The elastic constant C13 and maximum zone-centre phonon frequency without LO shift of crystals of space group P-42_1m that contain oxygen

The table below lists the elastic constant C13 and maximum zone-centre phonon frequency without LO shift of 7 crystals of space group P-42_1m that contain oxygen, which I calculated with PBE in the unnamed plane-wave code.

```
crystal     C13 (GPa)  max. phonon at Γ, no LO shift (cm⁻¹)
Lu2Si3N4O3       75.2                                  1044
La2Si3N4O3       85.9                                   986
AlGaWO6         131.4                                   845
AlGaSeO6        126.6                                   775
AlGaTeO6        127.0                                   756
TiRuO4          187.9                                   701
TiNbO4          147.2                                   631
```

I find the highest maximum zone-centre phonon frequency without LO shift for Lu2Si3N4O3, at 1044 cm⁻¹, and the lowest for TiNbO4, at 631 cm⁻¹. On the whole, crystals with a higher elastic constant C13 have a lower maximum zone-centre phonon frequency without LO shift, though the rule is not strict. I would point to AlGaWO6 and AlGaSeO6 as a case that goes against this. Although AlGaWO6 has the higher elastic constant C13 (131.4 GPa, compared with 126.6 GPa), its maximum zone-centre phonon frequency without LO shift (845 cm⁻¹) is higher than that of AlGaSeO6 (775 cm⁻¹).